Calculated Young's modulus, minimum optical phonon frequency and density for crystals that contain silicon

For 17 crystals that contain silicon, the table gives the Young's modulus, minimum optical phonon frequency and density as calculated with PET-MAD-S 1.6. The calculations were run in UPET.

```
crystal    structure  Young's modulus (GPa)  min. optical phonon at Γ (cm⁻¹)  density (g/cm³)
HfTaSi2         Pmmm                  142.8                          -123.73           10.442
Si3Ge5Pb2      I-4m2                   80.8                            34.57            5.671
InSiP            R3m                   94.7                            49.62            4.055
HfVSi2        P2_1/m                  254.9                           131.28            7.920
TiTaSi2         Pmm2                  193.0                           134.26            7.769
V2SiAs2S2      P-6m2                  101.3                          -309.30            4.595
WMoSi3Ge          Cm                  382.1                           157.93            8.803
SrZnSi3         I4mm                   73.6                            96.45            4.137
HfTa3Si4          Pm                  279.0                           112.06           11.225
Ti3NbSi8          Cm                  241.3                           140.61            4.472
Si3Ge3N8          C2                  337.4                           183.50            4.750
ZrSi3Ge4          Pm                   90.9                            42.74            4.977
ZrVSi2        Pmc2_1                  232.6                           136.94            5.351
Si4GeC5           Cm                  399.4                           212.44            3.819
AlW6SiC4       P-6m2                  298.7                            43.07           13.771
NbVMoSi6          P2                  348.4                           182.35            5.633
Si7SnC8           Pm                  379.6                           125.34            3.867
```

Of all the crystals here, AlW6SiC4 has the highest density (13.771 g/cm³), while Si4GeC5 has the lowest (3.819 g/cm³). I don't see a clear connection between the density and the minimum optical phonon frequency in these results. For the 3 crystals that contain hafnium, the average density is 9.862 g/cm³. For all the others it is 5.834 g/cm³. In the phonon table, a negative frequency stands for an imaginary one. It means the structure is not stable in this form. Some of these crystals exist only on paper, and calculations like these don't show which of them can actually be made.